### Mean nearest-neighbour distance and minimum direct gap across single layers

This covers 10 single layers. The mean nearest-neighbour distance and minimum direct gap in the table were all obtained from MS2 calculations in GPAW 26.7.0.

| crystal | mean nearest-neighbour distance (Å) | minimum direct gap (eV) |
|---|---|---|
| BiSbSe3 | 2.8471 | 1.14 |
| ZrTeSe | 2.7527 | 0.66 |
| InSbSe3 | 2.7523 | 1.38 |
| HfTeS | 2.6462 | 0.77 |
| GaInSe2 | 2.5553 | 2.11 |
| WMoSe4 | 2.5193 | 1.55 |
| ZrPtSe2S2 | 2.4650 | 1.37 |
| MoSeS | 2.4468 | 1.62 |
| PtS2 | 2.3856 | 2.24 |
| GaN | 1.8756 | 2.52 |

The largest minimum direct gap here belongs to GaN, at 2.52 eV. The smallest minimum direct gap belongs to ZrTeSe, at 0.66 eV. The minimum direct gap and the mean nearest-neighbour distance tend to move in opposite directions here. Where the minimum direct gap is larger, the mean nearest-neighbour distance is usually smaller. A case that breaks the pattern is GaInSe2. Its minimum direct gap is larger than that of ZrPtSe2S2 (2.11 eV vs. 1.37 eV), and still its mean nearest-neighbour distance is larger, 2.5553 Å against 2.4650 Å for ZrPtSe2S2.